For 10 crystals of space group C2 that contain oxygen I computed the minimum direct gaps with HSE06 in VASP, and the results are collected in the table below. These calculations start from structures that had already been relaxed with PBE. The mean atomic mass is included for reference and follows from the formula, not from any calculation.

```
crystal,minimum direct gap (eV),mean atomic mass (u)
TiSi2O6,5.9,22.23
GeCO4,4.5,24.77
YAlSi2O7,6.6,25.82
ZrSi2O6,7.0,27.04
LiScAs2O7,5.4,28.52
Ti2GeO6,5.4,29.37
TiGe2O6,5.9,32.12
HfSi2O6,7.0,36.74
HfTi2O6,5.4,41.14
Hf2GeO6,6.1,58.40
```

For the 4 crystals that contain silicon, the mean minimum direct gap is 6.6 eV. The rest of the table averages 5.5 eV. In this table the minimum direct gap and the mean atomic mass show no clear relation to each other.